### Minimum direct gaps for crystals that contain indium

We calculated the minimum direct gaps of 11 crystals that contain indium. The method was HSEsol, and the program was the unnamed code. The results are in the table. We did not relax the structures here. That had been done earlier with PBEsol. The mean atomic mass came from the formula alone, not from the calculations.

<table>
<tr><th>crystal</th><th>structure</th><th>minimum direct gap (eV)</th><th>mean atomic mass (u)</th></tr>
<tr><td>AlGaInSb3</td><td>P3m1</td><td>0.5</td><td>96.1</td></tr>
<tr><td>In2TlP3</td><td>P3m1</td><td>0.6</td><td>87.8</td></tr>
<tr><td>In5As3P2</td><td>R3m</td><td>0.6</td><td>86.1</td></tr>
<tr><td>AlGa2In3As6</td><td>C2</td><td>0.9</td><td>80.0</td></tr>
<tr><td>InCuTe2</td><td>I-42d</td><td>0.9</td><td>108.4</td></tr>
<tr><td>AlGaInAs3</td><td>P3m1</td><td>1.0</td><td>72.7</td></tr>
<tr><td>AlGaInP3</td><td>P3m1</td><td>1.9</td><td>50.7</td></tr>
<tr><td>Sc3Al2InN6</td><td>P3m1</td><td>2.5</td><td>32.3</td></tr>
<tr><td>In2O3</td><td>Ia-3</td><td>2.5</td><td>55.5</td></tr>
<tr><td>InAlN2</td><td>R-3m</td><td>3.5</td><td>42.5</td></tr>
<tr><td>AlInO3</td><td>R-3c</td><td>3.7</td><td>38.0</td></tr>
</table>

The largest minimum direct gap belonged to AlInO3. It came to 3.7 eV. The smallest belonged to AlGaInSb3, at 0.5 eV. Mean atomic mass and minimum direct gap tended to move in opposite directions. A higher mean atomic mass usually came with a smaller minimum direct gap. InCuTe2 went against this. Its mean atomic mass was higher than that of In2TlP3 (108.4 u against 87.8 u). Yet its minimum direct gap was larger: 0.9 eV against 0.6 eV. The mean minimum direct gap was 0.8 eV for the 3 crystals that contain arsenic. It was 2.0 eV for all other crystals. Consider AlGaInP3 1.9 eV, AlGaInAs3 1.0 eV, AlGaInSb3 0.5 eV. Only one element changed, moving down a group. The minimum direct gap decreased every time.